Computed Debye temperature and maximum atomic spin moment for crystals of two elements

For 12 crystals of two elements, the Debye temperature and maximum atomic spin moment have been calculated with r2SCAN, using VASP. The results are collected in the table below. The mean atomic mass is given by the composition and is therefore independent of the calculations reported here.

| crystal | elastic Debye temperature (K) | max. spin moment of an atom (μB) | mean atomic mass (u) |
|---|---|---|---|
| EuTe (rock salt) | 192.4 | 6.6 | 139.8 |
| NdSe (rock salt) | 233.5 | 3.0 | 111.6 |
| EuSe (rock salt) | 239.4 | 6.5 | 115.5 |
| Gd2O3 (P-4m2) | 330.7 | 6.7 | 72.5 |
| CoNi3 (Cu3Au type) | 426.0 | 2.0 | 58.8 |
| MnS (R-3m) | 429.1 | 4.3 | 43.5 |
| Fe3Ge (Cu3Au type) | 432.4 | 2.7 | 60.0 |
| ScNi3 (Cu3Au type) | 467.4 | 0.3 | 55.3 |
| MnNi3 (Cu3Au type) | 499.7 | 3.6 | 57.8 |
| TiCo (CsCl type) | 507.3 | 1.4 | 53.4 |
| FeO (I4/mmm) | 527.3 | 3.6 | 35.9 |
| NiO (rock salt) | 608.4 | 1.7 | 37.3 |

- The Debye temperature ranges from 192.4 K for EuTe to 608.4 K for NiO.
- The table shows a tendency for the Debye temperature to decrease as the mean atomic mass increases, though not without exceptions.
- The comparison of MnNi3 with MnS runs against this tendency. Although the mean atomic mass of MnNi3 is higher, at 57.8 u compared with 43.5 u, its Debye temperature of 499.7 K is higher than the 429.1 K of MnS.